For 21 crystals of four elements we computed the band gap and effective electron mass at the revPBE level in GPAW 26.7.0. The results are given in the following table. The crystal structures used here had been relaxed beforehand with PBEsol. The mean atomic mass in the table comes straight from the formula, not from the calculations.

| crystal | structure | band gap (eV) | electron mass (mₑ) | mean atomic mass (u) |
|---|---|---|---|---|
| Sr2ZrHfO6 | P4/mmm | 3.6 | 0.51 | 54.09 |
| Cs2MnH5F | I4mm | 2.0 | 3.33 | 38.31 |
| Na2TiMoO6 | R3 | 2.0 | 1.13 | 28.58 |
| K2MgHfO4 | C2/m | 3.9 | 0.79 | 43.12 |
| HfSi4GeN8 | Pm | 2.9 | 0.58 | 33.97 |
| ZrSiGeO6 | P2 | 4.7 | 1.00 | 31.99 |
| NaHfCu3Se4 | P-43m | 1.4 | 0.29 | 78.67 |
| Na6LiCuS4 | C2/m | 2.3 | 0.37 | 28.06 |
| Ba2WTeO8 | I-4 | 3.2 | 1.10 | 59.51 |
| YAl4GaN6 | Cm | 2.8 | 0.27 | 29.22 |
| LiTl2BiCl6 | P4/mmm | 1.6 | 0.20 | 83.74 |
| AlGaCu2O4 | P-31m | 1.5 | 0.56 | 35.97 |
| LiHgPO4 | Pnma | 1.9 | 0.44 | 43.21 |
| Na6LiAuS4 | C2/m | 2.7 | 0.45 | 39.17 |
| CdGeH2O4 | Pm | 1.4 | 0.26 | 31.38 |
| SiGe3Sn2N8 | Pm | 1.5 | 0.24 | 42.53 |
| AlGaInP3 | P3m1 | 1.3 | 0.13 | 50.74 |
| Zn2Cd4Te5Se | Pmm2 | 0.9 | 0.08 | 108.11 |
| ScAl6GaN8 | F-43m | 3.4 | 0.53 | 24.29 |
| Ca2ZrHfO6 | P4/mmm | 3.5 | 0.52 | 44.59 |
| Mg2ZrHfO6 | P4/mmm | 0.9 | 0.26 | 41.43 |

- Crystals with a larger effective electron mass tend to have a larger band gap as well, though not in every case.
- For Cs2MnH5F against Sr2ZrHfO6 it works the other way: the larger effective electron mass belongs to Cs2MnH5F (3.33 mₑ against 0.51 mₑ), but the band gap of Cs2MnH5F is smaller (2.0 eV against 3.6 eV).
- For the series Mg2ZrHfO6 0.26 mₑ, Ca2ZrHfO6 0.52 mₑ, Sr2ZrHfO6 0.51 mₑ, going down the group does not move the effective electron mass consistently up or down.

Band gaps calculated with revPBE are usually smaller than measured ones.